For 13 sheets that contain selenium, the electron affinity, ionisation energy and minimum direct gap were calculated with r2SCAN+rVV10 in VASP. The results are listed in the table below. All calculations used structures previously relaxed with rev-vdW-DF2.

```
crystal                form  electron affinity (eV)  ionisation energy (eV)  minimum direct gap (eV)
PtSnSe4        single layer                   4.601                   6.227                    1.653
ZrSn2Se6           2 layers                   5.715                   6.203                    0.993
Sc2Ge2Se5      single layer                   4.908                   6.045                    1.137
Ti2Tl2AsPSe10  single layer                   4.787                   5.936                    1.272
PbBi2Se4           2 layers                   5.072                   5.781                    0.709
MgIn2Se4       single layer                   4.437                   5.614                    1.184
WSe2           single layer                   3.567                   5.309                    1.742
GeSnSe2        single layer                   3.920                   4.918                    1.385
Sb4Te5Se           2 layers                   4.420                   4.888                    0.478
Sn2SeS             2 layers                   3.581                   4.513                    1.248
SnSe           single layer                   3.320                   4.461                    1.163
Sn2TeSe            2 layers                   3.542                   4.369                    0.827
B2SeC              2 layers                   3.410                   4.014                    3.174
```

With some exceptions, the crystals with larger electron affinities are also those with higher ionisation energies. The tendency does not hold for PbBi2Se4 and PtSnSe4. The electron affinity of PbBi2Se4, 5.072 eV, is larger than that of PtSnSe4, 4.601 eV, but its ionisation energy, 5.781 eV, is lower than the 6.227 eV of PtSnSe4. No crystal in the table exceeds the electron affinity of ZrSn2Se6, which is 5.715 eV, and none falls below that of SnSe, which is 3.320 eV.